### Minimum direct gap and layer spacing for a set of sheets that contain sulfur

Please find below the minimum direct gap and layer spacing of 14 sheets that contain sulfur, which I calculated with PBE+D3(BJ) in GPAW 26.7.0.

```
crystal	form	minimum direct gap (eV)	layer spacing (Å)
SnSeS	parallel, Se over Se	1.20	5.9165
WTeS	3 layers	1.53	6.4160
TaReS4	3 layers	1.37	6.0519
In2Se2S	2 layers	0.76	9.3550
MoSeS	turned 180°, S over Mo	1.04	6.2172
HfTiS6	2 layers	0.33	8.7465
WMoSe3S	2 layers	1.29	6.3044
Ga8Se7S	2 layers	1.57	7.9362
WMo3Se4S4	2 layers	1.07	6.1717
Zr2HfTiS8	2 layers	1.09	7.4984
ZrTiSeS5	2 layers	0.31	8.9684
Ti2SeS3	3 layers	0.24	5.9345
SnS2	turned 180°, S over S	1.73	6.6127
ZrHfS6	2 layers	1.02	8.8453
```

I see no clear relation between the minimum direct gap and the layer spacing in this table. Of the crystals in the table, 3 contain zirconium. Their mean layer spacing is 8.4374 Å, while that of the others is 6.8784 Å.